Calculated minimum direct gaps for crystals of space group I-4

The rows hold 9 crystals of space group I-4. Their minimum direct gaps are calculated values, obtained with r2SCAN in VASP. Mean atomic mass comes from the formula alone, not from the calculations.

```
crystal     mean atomic mass (u)  minimum direct gap (eV)
ZnAgAsO4                   44.60                    1.910
AlIn2AsN4                  48.45                    0.807
NaInW2O8                   52.79                    2.688
GaInCu2S4                  54.98                    0.812
MgBeGe2As4                 59.78                    1.116
TiSnSe4                    80.41                    1.158
Be4HgTe5                   87.46                    2.534
GaInCu2Te4                102.75                    0.597
AlAgSnTe4                 109.14                    1.188
```

No clear link between mean atomic mass and minimum direct gap appears here. At the top for minimum direct gap stands NaInW2O8, with 2.688 eV. At the bottom stands GaInCu2Te4, with 0.597 eV.